The table lists the electron affinity, minimum direct gap and ionisation energy of 15 films with (11-20) faces, calculated with PBE0@PBE in GPAW 26.7.0. The geometries used were relaxed with PBE in advance.

```
crystal           crystal structure              film  electron affinity (eV)  minimum direct gap (eV)  ionisation energy (eV)
AlP(11-20)                 wurtzite             7.8 Å                    3.36                     3.32                   6.682
Si3Ge(11-20)                   P3m1  15.6 Å, H-capped                    2.99                     2.42                   5.085
AlIn2AsP2(11-20)               P3m1             8.3 Å                    3.39                     2.69                   6.080
ZnSiN2(11-20)                  P3m1             4.6 Å                    3.73                     3.24                   6.968
Cd2TeSe(11-20)                 P3m1             6.8 Å                    3.44                     3.05                   6.489
InAlN2(11-20)                  P3m1            10.0 Å                    3.80                     2.63                   6.424
Ga3AlAs4(11-20)                P3m1             8.1 Å                    3.30                     2.79                   5.977
CsLaNF(11-20)                   R3m             7.7 Å                    0.77                     2.20                   2.972
LaYO3(11-20)                   P3m1             5.7 Å                    0.86                     4.72                   5.408
GaAlSb2(11-20)                 P3m1            11.0 Å                    3.43                     2.16                   5.465
Al3As2P(11-20)                 P3m1             8.0 Å                    3.71                     2.79                   6.269
Tl3ICl2(11-20)                P-6m2             6.9 Å                    2.41                     3.95                   6.367
MgZnO2(11-20)                  P3m1             6.6 Å                    3.01                     4.68                   7.686
Li2ZnCdP2(11-20)                R3m             8.4 Å                    2.55                     2.46                   5.006
LiTaO3(11-20)                   R3c            10.4 Å                    2.27                     5.97                   8.243
```

On the whole, the minimum direct gap rises with the ionisation energy. InAlN2(11-20) and LaYO3(11-20) run against this: InAlN2(11-20) has the higher ionisation energy (6.424 eV against 5.408 eV), yet its minimum direct gap is smaller, 2.63 eV against 4.72 eV. LaYO3(11-20) (5.408 eV) and GaAlSb2(11-20) (5.465 eV) differ little in ionisation energy. Their minimum direct gap, however, is 4.72 eV and 2.16 eV respectively.